This brief covers 12 point defects in crystals that contain lithium. Their defect formation energy, outward shift of the neighbours, maximum shift of a host atom and gap between filled and empty levels were calculated with PBE, run in GPAW 26.7.0.

```
crystal     crystal structure                                                                                        defect  defect formation energy (eV)  mean outward shift of neighbours (Å)  max. shift of a host atom (Å)  gap between filled and empty levels (eV)
LiGaAsI                   R3m                                                            I-on-Li antisite, cell of 28 atoms                          1.71                                   0.3                           0.99                                     0.621
K4Li2AsP                 Amm2              K vacancy (site 2 of 2), −3% biaxial strain in the (001) plane, cell of 31 atoms                          1.24                                  −0.1                           0.66                                     0.000
Li5CuCl6                 P3m1                                                    Cl vacancy (site 4 of 6), cell of 35 atoms                          4.20                                  −0.2                           0.63                                     0.559
LiBeAs                 P4/nmm                                                                  Be vacancy, cell of 47 atoms                          1.15                                   0.0                           0.18                                     0.000
LiHS                     Pcca                                                     H vacancy (site 2 of 2), cell of 47 atoms                          1.60                                   0.2                           0.17                                     0.198
Li4PbSe2I2             P4/mmm                                              Pb-on-I antisite (4-fold site), cell of 36 atoms                          2.50                                  −0.1                           0.15                                     0.000
LiCrAsBr                 P3m1                                                           Cr-on-Li antisite, cell of 36 atoms                          2.27                                   0.0                           0.13                                     0.176
Li2Zn2AsP                 R3m  Li-on-Zn antisite (10-fold site), +1.2% biaxial strain in the (0001) plane, cell of 24 atoms                         −0.18                                   0.0                           0.07                                     0.000
LiH                 rock salt                                                                   H vacancy, cell of 53 atoms                          0.54                                   0.0                           0.05                                     0.748
LiCl                rock salt                                                                  Cl vacancy, cell of 53 atoms                          0.83                                   0.0                           0.02                                     0.826
Li2AlGaGe2                R3m                                                           Al-on-Ga antisite, cell of 24 atoms                         −0.07                                   0.0                           0.02                                     0.046
Li2AlGaTe4                I-4                                                           Al-on-Ga antisite, cell of 32 atoms                         −0.33                                   0.0                           0.02                                     1.785
```

Of all the entries, the Cl vacancy in Li5CuCl6 has the highest defect formation energy, at 4.20 eV. The lowest defect formation energy, −0.33 eV, is found for the Al-on-Ga antisite in Li2AlGaTe4. On the whole, the maximum shift of a host atom rises with the defect formation energy. For the Pb-on-I antisite in Li4PbSe2I2 and the K vacancy in K4Li2AsP the order is different: the Pb-on-I antisite in Li4PbSe2I2 has the higher defect formation energy (2.50 eV versus 1.24 eV), while its maximum shift of a host atom (0.15 Å) is smaller than that of the K vacancy in K4Li2AsP (0.66 Å). Of the entries, 3 contain gallium. Their mean defect formation energy is 0.44 eV, compared with 1.57 eV for the others.

Energies are given for neutral defects, taking the pure elements as the source and sink of atoms.